Listed: density of states near the Fermi level, maximum atomic spin moment, substitution energy and change in volume per atom of 6 molybdenum-doped crystals. All values were calculated with PBEsol in the unnamed plane-wave code.

\begin{tabular}{lrrrrrr}
\hline
crystal & crystal structure & defect & DOS within 0.4 eV of the Fermi level (states/eV per atom) & max. spin moment of an atom (μB) & substitution energy (eV) & change in volume (\%) \\
\hline
VO2 & P4\_2/mnm & Mo-doped, cell of 24 atoms & 0.6 & 0.96 & 1.5 & 2.0 \\
Sn & diamond & Mo-doped, cell of 32 atoms & 0.2 & 1.55 & 3.6 & -1.1 \\
MnNi3 & Cu3Au type & Mo-doped, cell of 32 atoms & 1.0 & 3.17 & -0.1 & 1.0 \\
Al2Fe6C & P4/mmm & Mo-doped, cell of 36 atoms & 0.9 & 2.12 & 1.1 & 1.4 \\
CrRh3 & Cu3Au type & Mo-doped, cell of 32 atoms & 1.0 & 1.86 & -0.4 & 0.9 \\
Fe2Co3Ni3 & P-4m2 & Mo-doped, cell of 32 atoms & 0.9 & 2.72 & 0.2 & 0.7 \\
\hline
\end{tabular}

Crystals with a larger maximum atomic spin moment mostly have a higher density of states near the Fermi level as well. An exception is Mo-doped Fe2Co3Ni3: its maximum atomic spin moment is larger than that of Mo-doped CrRh3 (2.72 μB against 1.86 μB), yet its density of states near the Fermi level is lower (0.9 states/eV per atom against 1.0 states/eV per atom). The maximum atomic spin moment ranges from 0.96 μB for Mo-doped VO2 to 3.17 μB for Mo-doped MnNi3. The energies listed are for neutral defects, with the pure elements as the source and sink of the exchanged atoms.